### Crystals of space group Cmmm that contain oxygen: minimum direct gap and formation energy

This table contains calculated minimum direct gap and formation energy for 13 crystals of space group Cmmm that contain oxygen. Method: LDA. Program: Quantum ESPRESSO.

```
crystal     minimum direct gap (eV)  formation energy (eV/atom)
BaZr2PbO6                      3.34                      -3.224
Ta2O5                          2.75                      -3.161
HfSn2Pb3O9                     2.64                      -2.066
HfSnO4                         2.43                      -2.952
Ti2SnPb3O9                     2.39                      -2.308
HfTi2Pb3O9                     2.09                      -2.716
ZrTi2Pb3O9                     2.07                      -2.666
NbAlO4                         1.40                      -3.164
ZrGeO4                         1.38                      -2.810
ZrSiO4                         1.36                      -3.261
TiGeO4                         1.24                      -2.733
TiSiO4                         1.04                      -3.236
W3MoO12                        0.26                      -2.372
```

In this set, the minimum direct gap shows no clear dependence on the formation energy. The formation energy is highest for HfSn2Pb3O9 (-2.066 eV/atom) and lowest for ZrSiO4 (-3.261 eV/atom). The 3 crystals that contain tin have a mean formation energy of -2.442 eV/atom, the remaining ones a mean of -2.934 eV/atom. BaZr2PbO6 and TiSiO4 have nearly the same formation energy (-3.224 eV/atom and -3.236 eV/atom), but their minimum direct gap differs clearly: 3.34 eV and 1.04 eV.